The table lists the mean nearest-neighbour distance, minimum direct gap, surface energy and ionisation energy of 12 films with (11-20) faces, as calculated with PBEsol in VASP 6.6.1.

| crystal | crystal structure | film | mean nearest-neighbour distance (Å) | minimum direct gap (eV) | surface energy (J/m²) | ionisation energy (eV) |
|---|---|---|---|---|---|---|
| Al3Ga2Sb4P(11-20) | R3m | 8.5 Å | 2.5581 | 1.075 | 0.564 | 4.860 |
| SrCaO2(11-20) | P-6m2 | 5.1 Å | 2.2376 | 0.900 | 1.218 | 2.462 |
| Al2InSb3(11-20) | P3m1 | 8.9 Å | 2.6873 | 1.087 | 0.531 | 4.803 |
| MgCdTe2(11-20) | P3m1 | 6.9 Å | 2.7510 | 2.178 | 0.308 | 5.637 |
| GaAl3N4(11-20) | P3m1 | 7.8 Å | 1.8506 | 2.385 | 2.279 | 5.703 |
| In2PN(11-20) | P3m1 | 3.8 Å | 2.1550 | 1.703 | 0.465 | 5.386 |
| YScO3(11-20) | R3c | 5.5 Å | 2.0667 | 3.454 | 1.277 | 5.976 |
| BaAgBi(11-20) | P6_3/mmc | 4.9 Å | 2.9488 | 0.778 | 0.638 | 3.669 |
| MgZnS2(11-20) | R3m | 3.9 Å | 2.2643 | 3.156 | 0.469 | 6.405 |
| BaSrHgAs2(11-20) | P3m1 | 9.2 Å | 2.8360 | 0.826 | 0.392 | 3.877 |
| LaLuO3(11-20) | P3m1 | 7.5 Å | 2.1772 | 3.057 | 1.119 | 4.201 |
| MgSiN2(11-20) | R3m | 7.7 Å | 1.7712 | 1.522 | 1.130 | 4.835 |

Crystals with a higher ionisation energy mostly have a larger minimum direct gap as well. Not all crystals follow this pattern. For Al3Ga2Sb4P(11-20), the ionisation energy is 4.860 eV and thus higher than the 4.201 eV of LaLuO3(11-20), while the minimum direct gap of Al3Ga2Sb4P(11-20) (1.075 eV) is smaller than that of LaLuO3(11-20) (3.057 eV).